For 6 crystals of space group P4/mmm, the maximum atomic spin moment, formation energy and density listed here were calculated with r2SCAN, using the unnamed code. As for the mean atomic mass, it follows from the formula and involves no calculation.

```
crystal	mean atomic mass (u)	max. spin moment of an atom (μB)	formation energy (eV/atom)	density (g/cm³)
Nb2CoCu	77.07	1.763	0.032	8.617
RbFeBr4	76.82	3.785	-1.159	3.584
NbCo6Mo	67.81	1.644	0.077	9.519
BiVO4	53.99	1.251	-1.559	8.353
Al2CoCu	44.11	0.839	-0.411	6.022
K2CuCl4	40.51	0.556	-1.614	2.296
```

A higher formation energy is, for the most part, accompanied by a higher density. Against this tendency, RbFeBr4 has a higher formation energy than BiVO4 (−1.159 eV/atom against −1.559 eV/atom) but a lower density (3.584 g/cm³ against 8.353 g/cm³). Among the 3 crystals that contain cobalt, the mean density is 8.053 g/cm³, compared with 4.744 g/cm³ for the remaining ones.